# Point defects in crystals that contain tungsten: density of states near the Fermi level, outward shift of the neighbours and defect formation energy

The table below lists the density of states near the Fermi level, outward shift of the neighbours and defect formation energy of 13 point defects in crystals that contain tungsten, calculated with PBE in VASP.

```
crystal,crystal structure,defect,DOS within 0.4 eV of the Fermi level (states/eV per atom),mean outward shift of neighbours (Å),defect formation energy (eV)
Cr2W2CN,P4mm,"Cr-on-W antisite (next to 1 C and 4 N), cell of 24 atoms",0.507,-0.028,-0.437
WMo3N4,P-6m2,"Mo vacancy (site 2 of 2), cell of 31 atoms",0.401,0.003,-0.333
W2C,Pbcn,"C vacancy, cell of 23 atoms",0.497,-0.056,0.320
Ir3WO8,Immm,"Ir vacancy (site 1 of 2), cell of 23 atoms",0.585,0.133,1.167
ZrW2,cubic Laves,"W-on-Zr antisite, cell of 24 atoms",0.497,-0.017,1.253
Al5CuWMo,P4/mmm,"Al-on-W antisite, cell of 32 atoms",0.333,0.012,1.470
TiAl6W,C2/m,"Al vacancy (next to 8 Al, 2 Ti and 2 W), cell of 23 atoms",0.378,-0.026,1.615
TaWN2,Imm2,"W-on-Ta antisite, cell of 32 atoms",0.401,-0.001,2.290
TaNbWP3,P3m1,"W vacancy, cell of 23 atoms",0.381,-0.059,2.598
NbW2Si6,C2/m,"Si vacancy (next to 5 Si and 5 W), cell of 26 atoms",0.364,-0.022,2.843
HfWO5,Pm,"O vacancy (site 4 of 5), cell of 27 atoms",0.174,0.248,4.340
W3Si5Ge,Fmm2,"Ge-on-W antisite (next to 3 Ge and 7 Si), cell of 27 atoms",0.237,0.056,4.450
WMoSi4,Cmmm,"Si-on-Mo antisite, cell of 36 atoms",0.241,0.032,5.186
```

On the whole, the defect formation energy tended to be lower where the density of states near the Fermi level was higher. Comparing the W vacancy in TaNbWP3 with the Al-on-W antisite in Al5CuWMo gave an exception. The W vacancy in TaNbWP3 had a higher density of states near the Fermi level, 0.381 states/eV per atom against 0.333 states/eV per atom, and still a defect formation energy that was higher, 2.598 eV against 1.470 eV. The highest density of states near the Fermi level in the table was found for the Ir vacancy in Ir3WO8, at 0.585 states/eV per atom. The lowest density of states near the Fermi level was that of the O vacancy in HfWO5, at 0.174 states/eV per atom. All defects were treated as neutral. Their energies refer to atoms exchanged with the pure elements.